### Calculated density and mean nearest-neighbour distance of crystals of space group Amm2

We calculated the density and mean nearest-neighbour distance of 14 crystals of space group Amm2 with LDA, using VASP, and collected the results in the table. Unlike the other columns, the mean atomic mass comes from the chemical formula, not from the calculations.

```
crystal	density (g/cm³)	mean nearest-neighbour distance (Å)	mean atomic mass (u)
Pd2Pt4Ge3	15.2	2.4873	134.56
CuPt	15.5	2.5295	129.31
In3Ag2Au	10.8	2.8493	126.19
MgZnCd2Te4	5.5	2.6867	103.11
Ga2In2SbAs3	5.7	2.5213	89.45
Al8Co3Ir5	11.3	2.4972	84.61
In4P3N	5.3	2.3409	70.78
Ga3InAs2P2	5.0	2.3948	66.97
TiTaSi4	6.7	2.4892	56.86
ZrHf2TiO8	8.4	1.9960	52.01
Zn5Cd3O8	6.4	1.9988	49.51
Sr2ZrTiO6	5.3	2.0492	41.03
Zn5Cu3O8	6.0	1.9232	40.35
YCuS2O8	3.8	1.5611	28.71
```

In most cases a crystal with a higher mean atomic mass than another also has a larger mean nearest-neighbour distance. One pair that goes against it is Pd2Pt4Ge3 (mean atomic mass 134.56 u, mean nearest-neighbour distance 2.4873 Å) and MgZnCd2Te4 (mean atomic mass 103.11 u, mean nearest-neighbour distance 2.6867 Å). Pd2Pt4Ge3 has the higher mean atomic mass, yet its mean nearest-neighbour distance is smaller. In3Ag2Au has the largest mean nearest-neighbour distance, 2.8493 Å, and YCuS2O8 the smallest, 1.5611 Å.

Keep in mind that LDA tends to give slightly too small volumes, and therefore slightly too high densities. Keep in mind that such calculations cannot show whether every one of these crystals can be made, and some are known only on paper.